## Films with (010) faces: surface energy, ionisation energy, minimum direct gap and mean nearest-neighbour distance

Listed below are the surface energy, ionisation energy, minimum direct gap and mean nearest-neighbour distance of 15 films with (010) faces. All values were calculated with r2SCAN using the unnamed code.

```
crystal	crystal structure	film	surface energy (J/m²)	ionisation energy (eV)	minimum direct gap (eV)	mean nearest-neighbour distance (Å)
BaZnF4(010)	Cmc2_1	7.3 Å	0.33	7.6	5.4	2.096
SrN6(010)	Fddd	8.6 Å	0.40	5.7	4.1	1.377
Al2SiGeO7(010)	Cm	7.8 Å	1.82	7.7	3.7	1.713
PbSO3(010)	P2_1/m	10.6 Å	0.41	6.3	3.5	1.717
Nb2O5(010)	Pmmn	6.4 Å	0.82	6.1	3.3	1.863
Na3Ag2Cl5(010)	Immm	8.3 Å	0.21	5.5	2.8	2.751
Zn2SiO4(010)	Pbam	9.4 Å	1.11	5.8	2.6	1.826
MgZnO2(010)	Pmc2_1	5.6 Å	1.36	5.4	2.5	1.886
Na2In3AgS6(010)	C2/m	11.3 Å	0.55	5.5	2.5	2.540
Mg2SnS3(010)	Immm	8.2 Å	0.29	4.5	1.4	2.623
CdSb(010)	Pbca	8.4 Å	0.39	4.7	1.2	2.797
Cd2SiO4(010)	Pbam	14.6 Å	1.48	5.3	1.1	1.916
OsP2(010)	Pnnm	11.8 Å	2.01	5.6	0.8	2.254
HgP4(010)	P2_1/c	15.6 Å	0.73	5.1	0.7	2.256
RuAs2(010)	Pnnm	15.4 Å	1.44	5.2	0.5	2.428
```

Crystals with a larger mean nearest-neighbour distance tend to have a lower ionisation energy. An exception is BaZnF4(010): its mean nearest-neighbour distance is larger than that of SrN6(010) (2.096 Å against 1.377 Å), yet its ionisation energy is higher (7.6 eV against 5.7 eV). A mean nearest-neighbour distance of 2.797 Å is calculated for CdSb(010), the largest value in the table. The smallest, 1.377 Å, belongs to SrN6(010).